**Point defects in crystals that contain platinum compared by density of states near the Fermi level and distance to the site's neighbours**

VASP calculations at the PBEsol level gave the density of states near the Fermi level and distance to the site's neighbours of the 15 point defects in crystals that contain platinum listed here.

| crystal | crystal structure | defect | DOS within 0.4 eV of the Fermi level (states/eV per atom) | mean distance to neighbours (Å) |
|---|---|---|---|---|
| NiPd2PtSi4 | Pm | 12.5% Au | 0.30 | 2.706 |
| Pt | fcc | 6.25% Ni | 1.56 | 2.728 |
| Fe3Co2Pt | P4/mmm | 12.5% Ru | 1.07 | 2.548 |
| AuPt3 | Cmmm | 16.7% Ag | 0.84 | 2.805 |
| PtAs | NiAs type | 25% Ge | 0.44 | 2.593 |
| MnFe2Ni5Pt4 | P4mm | 10% Au | 0.94 | 2.655 |
| AgAuPt2 | P2/m | 25% Ga | 0.48 | 2.782 |
| CaPt5 | P6/mmm | Sr-doped, cell of 36 atoms | 0.67 | 3.339 |
| NiPdPt2Si4 | Pm | 25% Au | 0.30 | 2.705 |
| NiPtSi | half-Heusler | Pd-doped, cell of 24 atoms | 0.44 | 2.378 |
| PtSeS | – | 25% As, sheet | 0.45 | 2.439 |
| CoPtO2 | R-3m | As-doped, cell of 28 atoms | 0.46 | 1.952 |
| PtSnSe4 | – | 25% Bi, sheet | 0.16 | 2.825 |
| PdPtSi2 | P2_1/m | 25% Al, −2% biaxial strain in the (100) plane | 0.22 | 2.593 |
| ZnAgPt2 | P4/mmm | Cd-doped, cell of 32 atoms | 0.42 | 2.788 |

Sr-doped CaPt5 has the largest distance to the site's neighbours in the table (3.339 Å), and As-doped CoPtO2 has the smallest (1.952 Å). There is no evident relation between density of states near the Fermi level and distance to the site's neighbours in these data.